Density and volume per atom in a set of crystals of three elements

What follows is a table of 8 crystals of three elements with their density and volume per atom. None of the values is measured. All were calculated at the SevenNet-l3i5 level using SevenNet.

| crystal | structure | density (g/cm³) | volume per atom (Å³) |
|---|---|---|---|
| BiSbO4 | P-4m2 | 8.453 | 12.92 |
| ZrTiN | Cmmm | 5.902 | 14.36 |
| AlGa7N8 | F-43m | 5.606 | 11.61 |
| VFeO3 | R3c | 4.910 | 10.47 |
| Ba2NCl | R-3m | 4.694 | 28.66 |
| Na3AgO3 | P4_2/mnm | 3.492 | 15.28 |
| Al3InP4 | Cm | 2.990 | 22.19 |
| SrSiB12 | P4/mmm | 2.816 | 10.34 |

Between the density and the volume per atom there is no clear relation in this table. It is worth writing down the relation used throughout. The density is the mean atomic mass divided by the volume per atom, and with u and Å³ as units, multiplying by 1.6605 yields g/cm³.